We calculated the mean nearest-neighbour distance and density of 9 crystals of three elements with PBE, using VASP, and the results are listed below. The mean atomic mass does not come out of the calculations but follows from the chemical formula.

| crystal | mean nearest-neighbour distance (Å) | density (g/cm³) | mean atomic mass (u) |
|---|---|---|---|
| CaZnH4 (Cmmm) | 1.8799 | 2.652 | 18.2 |
| TaNbO5 (Cmcm) | 1.9163 | 4.380 | 50.6 |
| La2PtO4 (I4/mmm) | 2.0888 | 8.251 | 76.7 |
| TaNb2N3 (C2/m) | 2.1835 | 10.452 | 68.1 |
| YZn4Al8 (I4/mmm) | 2.6934 | 4.222 | 43.6 |
| TiTaMo4 (P2/m) | 2.7166 | 10.477 | 102.1 |
| Y2Ga8Cu (P4/mmm) | 2.7918 | 6.369 | 72.6 |
| Ga2AuPb2 (Aea2) | 2.8228 | 10.088 | 150.2 |
| Tl6AgAu (R-3m) | 3.1560 | 11.300 | 191.4 |

The mean nearest-neighbour distance ranges from 1.8799 Å for CaZnH4 up to 3.1560 Å for Tl6AgAu. Crystals with a higher mean atomic mass tend to have a larger mean nearest-neighbour distance as well, though not in every case. An example that breaks the pattern: La2PtO4 (mean atomic mass 76.7 u, mean nearest-neighbour distance 2.0888 Å) and YZn4Al8 (mean atomic mass 43.6 u, mean nearest-neighbour distance 2.6934 Å). Although the mean atomic mass of La2PtO4 is higher, its mean nearest-neighbour distance is smaller.